The table lists band gap, ionisation energy and electron affinity for 7 films that contain oxygen, all computed with PBE+rVV10L in VASP 6.6.1. Relaxation was done separately, with PBEsol.

| crystal | crystal structure | film | band gap (eV) | ionisation energy (eV) | electron affinity (eV) |
|---|---|---|---|---|---|
| Li2O(111) | – | 13 Å, Li at the surface | 2.87 | 3.97 | 1.103 |
| Cu2O(111) | Pn-3m | 9.8 Å | 0.54 | 4.86 | 4.324 |
| LiInO2(100) | I4_1/amd | 6.5 Å | 1.85 | 5.46 | 3.614 |
| CoSbO4(110) | Imma | 8.4 Å | 0.69 | 5.76 | 5.069 |
| ZnO(10-10) | wurtzite | 11.2 Å | 0.86 | 5.80 | 4.934 |
| ScGa2InO6(10-10) | P-3m1 | 8.6 Å | 1.86 | 6.36 | 4.496 |
| GeO2(001) | rutile | 5.8 Å | 2.26 | 8.18 | 5.913 |

A larger electron affinity usually goes with a higher ionisation energy. One exception is CoSbO4(110). Its electron affinity is larger than that of ScGa2InO6(10-10) (5.069 eV vs 4.496 eV), but its ionisation energy is lower (5.76 eV vs 6.36 eV).